The table lists elastic constant C44, maximum zone-centre phonon frequency without LO shift, bulk modulus and Young's modulus for 14 crystals that contain silicon, calculated at the PET-OMat-S level with UPET.

| crystal | structure | C44 (GPa) | max. phonon at Γ, no LO shift (cm⁻¹) | bulk modulus (GPa) | Young's modulus (GPa) |
|---|---|---|---|---|---|
| Si3Ge5Sn3C | P3m1 | 35.24 | 519.90 | 61.0 | 93.4 |
| Si3Sn3P8 | P-6 | 22.95 | 473.07 | 49.4 | 52.6 |
| Mn3Fe3Si2 | P-6m2 | 49.77 | 370.44 | 165.1 | 177.4 |
| YCd2Si2 | P-3m1 | 21.77 | 271.53 | 65.6 | 77.6 |
| CaAl2SiPb | P3m1 | 1.61 | 330.25 | 46.4 | 15.7 |
| CrRu3Si4 | R3 | 73.07 | 433.95 | 192.3 | 240.2 |
| Ta2NbSiC2 | I4mm | 52.18 | 652.67 | 195.5 | 220.8 |
| EuSiN2 | P3m1 | 71.94 | 979.41 | 113.6 | 168.7 |
| NbRu3Si2 | P4/mmm | 79.41 | 392.80 | 235.0 | 229.2 |
| Si6Ge7Pb2C | P3m1 | 21.45 | 689.84 | 61.3 | 59.9 |
| NiIr3Si4 | R3 | 42.32 | 366.21 | 220.4 | 166.3 |
| Rh6SiGe | P4/mmm | 112.93 | 250.63 | 222.5 | 218.8 |
| MgCo6Si3Ge3 | P-6m2 | 74.45 | 438.60 | 165.3 | 226.5 |
| Zr2SiGeS2 | P-4m2 | 80.63 | 309.92 | 120.0 | 205.8 |

Crystals with a higher elastic constant C44 mostly have a higher Young's modulus as well. The trend does not hold for Rh6SiGe and CrRu3Si4: with a higher elastic constant C44 (112.93 GPa against 73.07 GPa), Rh6SiGe has a lower Young's modulus (218.8 GPa against 240.2 GPa). Zr2SiGeS2 likewise departs from the trend relative to Ta2NbSiC2, combining a higher elastic constant C44 (80.63 GPa vs. 52.18 GPa) with a lower Young's modulus (205.8 GPa vs. 220.8 GPa). Among these crystals, Rh6SiGe shows the highest elastic constant C44 and CaAl2SiPb the lowest, with 112.93 GPa and 1.61 GPa.